## Gap between filled and empty levels and maximum shift of a host atom of point defects in crystals that contain selenium

The unnamed code was used with r2SCAN for all entries. The table holds gap between filled and empty levels and maximum shift of a host atom. It covers 14 point defects in crystals that contain selenium.

| crystal | crystal structure | defect | gap between filled and empty levels (eV) | max. shift of a host atom (Å) |
|---|---|---|---|---|
| Cd6Se5S | R3 | S-on-Se antisite (site 2 of 3), cell of 24 atoms | 1.158 | 0.09 |
| InAgGeSe4 | I-4 | Ag vacancy, cell of 34 atoms | 0.000 | 0.17 |
| ZnAlInSe4 | I-4 | In-on-Al antisite, cell of 35 atoms | 1.974 | 0.19 |
| InAgSe2 | I-42d | In-on-Ag antisite, cell of 32 atoms | 0.000 | 0.22 |
| Cd4HgTe4Se | Imm2 | Cd vacancy (next to 1 Se and 3 Te), cell of 29 atoms | 0.000 | 0.26 |
| PbSe | rock salt | Pb interstitial, cell of 33 atoms | 0.000 | 0.48 |
| Zn2Cd2SeS3 | R3m | S vacancy (next to 4 Cd), cell of 31 atoms | 1.545 | 0.48 |
| Be4Se3S | P-43m | O interstitial, cell of 65 atoms | 2.722 | 0.65 |
| Zn5Se2S3 | R3m | S vacancy (site 1 of 3), cell of 29 atoms | 2.083 | 0.73 |
| Ge2SnTe2Se | Cm | Te-on-Ge antisite (site 2 of 2), cell of 24 atoms | 0.000 | 0.81 |
| In2CuAgTe2Se2 | C2 | Se interstitial, cell of 33 atoms | 0.372 | 1.33 |
| Ga2Se2S | Imm2 | Ga vacancy, cell of 44 atoms | 0.198 | 1.44 |
| Sn3Pb3Te4Se2 | P-1 | Sn interstitial, cell of 37 atoms | 0.192 | 1.47 |
| Zr2Sn2SeS7 | Cm | Se interstitial, cell of 25 atoms | 0.403 | 1.68 |

The mean gap between filled and empty levels is 1.867 eV for the 3 crystals that contain zinc. It is 0.459 eV for the remaining ones. Sort the crystals by gap between filled and empty levels. The maximum shift of a host atom then shows no clear order.